Volume per atom, Fermi velocity and net spin moment per atom in crystals of two elements, calculated values

Below are 12 crystals of two elements. The columns give their volume per atom, Fermi velocity and net spin moment per atom. These values come from optB88-vdW calculations in SIESTA 5.4.2.

| crystal | structure | volume per atom (Å³) | mean Fermi velocity (×10⁵ m/s) | net moment per atom (μB) |
|---|---|---|---|---|
| MnO | rock salt | 10.9 | 3.55 | 2.36 |
| MnGa | P4/mmm | 13.5 | 5.06 | 1.25 |
| ZnFe | CsCl type | 12.3 | 3.04 | 1.01 |
| CoPt3 | Cu3Au type | 14.7 | 2.87 | 0.69 |
| MnFe3 | Cmmm | 11.2 | 3.02 | 1.83 |
| MnPt3 | Cu3Au type | 15.2 | 3.92 | 1.05 |
| CuCl2 | R-3m | 20.1 | 1.53 | 0.32 |
| CrTe2 | P-3m1 | 26.9 | 5.07 | 0.83 |
| FeCl2 | R-3m | 21.0 | 1.37 | 1.33 |
| CrSe2 | P-3m1 | 20.9 | 3.76 | 0.75 |
| FeO | P4_2/mmc | 10.1 | 1.63 | 1.06 |
| MnZn | CsCl type | 13.1 | 2.98 | 1.40 |

There is no clear trend of the volume per atom with the Fermi velocity in this table. Consider the 4 crystals that contain iron. On average their Fermi velocity is 2.27 ×10⁵ m/s. The other crystals average 3.59 ×10⁵ m/s.